**Computed maximum zone-centre phonon frequency without LO shift and band gap for a set of crystals of space group I4/mmm that contain nitrogen**

The table below lists the maximum zone-centre phonon frequency without LO shift and band gap of 6 crystals of space group I4/mmm that contain nitrogen, all calculated with LDA in VASP.

```
crystal  max. phonon at Γ, no LO shift (cm⁻¹)  band gap (eV)
Th2SeN2                                579.82            1.7
Th2TeN2                                549.33            1.5
Sc2InN3                                582.97            0.4
Sc2GaN3                                664.69            0.2
Hf4CN2                                 671.78            0.0
ZrTi4N5                                669.36            0.0
```

The band gap and the maximum zone-centre phonon frequency without LO shift broadly move in opposite directions. Where the band gap is larger, the maximum zone-centre phonon frequency without LO shift is usually lower. The trend does not hold for every pair. For Th2SeN2 the band gap is 1.7 eV, larger than the 1.5 eV of Th2TeN2, but the maximum zone-centre phonon frequency without LO shift of Th2SeN2 is 579.82 cm⁻¹, which is higher than the 549.33 cm⁻¹ found for Th2TeN2.